# Table of maximum shift of a host atom and outward shift of the neighbours for point defects in crystals that contain gallium

The table lists 15 point defects in crystals that contain gallium with their maximum shift of a host atom and outward shift of the neighbours. We calculate all values with PET-OMat-S+D3(BJ) in UPET.

| crystal | crystal structure | defect | max. shift of a host atom (Å) | mean outward shift of neighbours (Å) |
|---|---|---|---|---|
| GaAlP2 | Cm | Al-on-Ga antisite (site 2 of 2), cell of 32 atoms | 0.01 | 0.0 |
| Ga6Te2Se3S | – | Te-on-Se antisite (site 1 of 2), sheet, cell of 36 atoms | 0.07 | 0.1 |
| GaBPN | P-6m2 | N vacancy, cell of 35 atoms | 0.09 | −0.1 |
| GaInAs2 | P3m1 | In-on-Ga antisite, cell of 36 atoms | 0.13 | 0.1 |
| Ga5InSbAs5 | P3m1 | As-on-Ga antisite (site 5 of 5), cell of 36 atoms | 0.15 | 0.1 |
| Al2GaSb2As | Imm2 | Sb-on-As antisite, cell of 30 atoms | 0.16 | 0.1 |
| GaN | wurtzite | Ga vacancy, cell of 35 atoms | 0.17 | 0.2 |
| Al2GaB3P3N3 | P-62m | P vacancy, cell of 35 atoms | 0.17 | −0.2 |
| GaInAg2Se4 | I-4 | In-on-Ag antisite (site 2 of 2), cell of 32 atoms | 0.23 | 0.1 |
| GaIn3TeSe3 | P3m1 | Ga-on-Te antisite, cell of 32 atoms | 0.33 | −0.2 |
| Ga2O3 | R-3c | O vacancy, cell of 39 atoms | 0.35 | −0.1 |
| AlGa3Sb4 | Pmm2 | Ga vacancy (site 2 of 2), cell of 31 atoms | 0.40 | −0.4 |
| Ga2SeS | P-6m2 | Se-on-Ga antisite (next to 1 Ga and 3 S), cell of 32 atoms | 0.66 | 0.2 |
| Al2Ga4P3N3 | P3m1 | P-on-Ga antisite (site 2 of 4), cell of 36 atoms | 0.68 | 0.1 |
| Al5GaSb4P2 | Cm | Sb vacancy (site 2 of 4), cell of 35 atoms | 0.78 | −0.4 |

The maximum shift of a host atom neither rises nor falls in any clear way with the outward shift of the neighbours here.